The table lists 16 crystals of three elements with their maximum atomic spin moment and formation energy. We calculated these values with PBEsol, using Quantum ESPRESSO.

| crystal | structure | max. spin moment of an atom (μB) | formation energy (eV/atom) |
|---|---|---|---|
| MnBO3 | R-3 | 3.844 | -2.062 |
| Mn3FeNi4 | P4/mmm | 3.328 | 0.044 |
| Fe3Ni8Rh | C2/m | 2.892 | -0.075 |
| MnFe5Co4 | P4/mmm | 2.762 | 0.001 |
| FeCo2Pt | Pmm2 | 2.741 | -0.034 |
| MnCoP | P-62m | 2.531 | -0.674 |
| MnFe2Ni3 | Pmmm | 2.511 | -0.011 |
| FeCo2Ni | P3m1 | 2.396 | 0.016 |
| MgCr4S6 | R-3 | 2.333 | -0.769 |
| Fe2AsI | R3m | 2.278 | 0.182 |
| FeCoCu | P3m1 | 2.122 | 0.120 |
| CoNi2Pd2 | R3m | 1.914 | 0.080 |
| Ta4CrC5 | R-3m | 1.605 | -0.525 |
| MnCoB2 | P2_1/m | 1.413 | -0.451 |
| Al3CoIr4 | P3m1 | 1.102 | -0.380 |
| TiVO4 | Pnc2 | 0.732 | -2.763 |

- Among these crystals, the maximum atomic spin moment is largest for MnBO3 (3.844 μB). It is smallest for TiVO4 (0.732 μB).
- The maximum atomic spin moment and the formation energy show no clear relation in this table.
- The mean maximum atomic spin moment is 2.732 μB over the 6 crystals that contain manganese. It is 2.011 μB over the remaining crystals.